The table below lists the elastic constant C44, Young's modulus, elastic constant C12 and Debye temperature of 11 crystals that contain nitrogen, as calculated with MACE-MPA-0 in MACE.

| crystal | structure | C44 (GPa) | Young's modulus (GPa) | C12 (GPa) | elastic Debye temperature (K) |
|---|---|---|---|---|---|
| InN | zinc blende | 68 | 123.38 | 93.9 | 351 |
| Ga3BP2N2 | P-4m2 | 67 | 130.92 | 35.6 | 460 |
| TiCrSiN | R3m | 59 | 171.94 | 79.2 | 529 |
| Hf3N4 | Fd-3m | 90 | 201.75 | 161.5 | 377 |
| YAlIn2N4 | I4/mmm | 114 | 239.04 | 110.7 | 536 |
| TiMoN | I4_1md | 100 | 246.27 | 163.9 | 522 |
| Ta2NbVC2N2 | P3m1 | 46 | 256.34 | 205.5 | 450 |
| Ti3Al2MoN2 | P3m1 | 121 | 276.12 | 89.3 | 654 |
| HfN | rock salt | 108 | 335.08 | 172.2 | 449 |
| YSc4N5 | I4/m | 157 | 345.67 | 79.1 | 805 |
| WMo3N4 | P-3m1 | 203 | 559.66 | 315.6 | 686 |

In this set, the Young's modulus is highest for WMo3N4 and lowest for InN, with values of 559.66 GPa and 123.38 GPa. A higher elastic constant C44 tends to go with a higher Young's modulus in this table. An exception is found in InN and Ta2NbVC2N2: InN has the higher elastic constant C44 of the two (68 GPa against 46 GPa), yet its Young's modulus is lower than that of Ta2NbVC2N2 (123.38 GPa against 256.34 GPa). Averaged over the 3 crystals that contain molybdenum, the Young's modulus is 360.68 GPa, and averaged over the others, 225.51 GPa.

The calculations do not establish that every crystal listed can be made. Some are hypothetical and exist only on paper.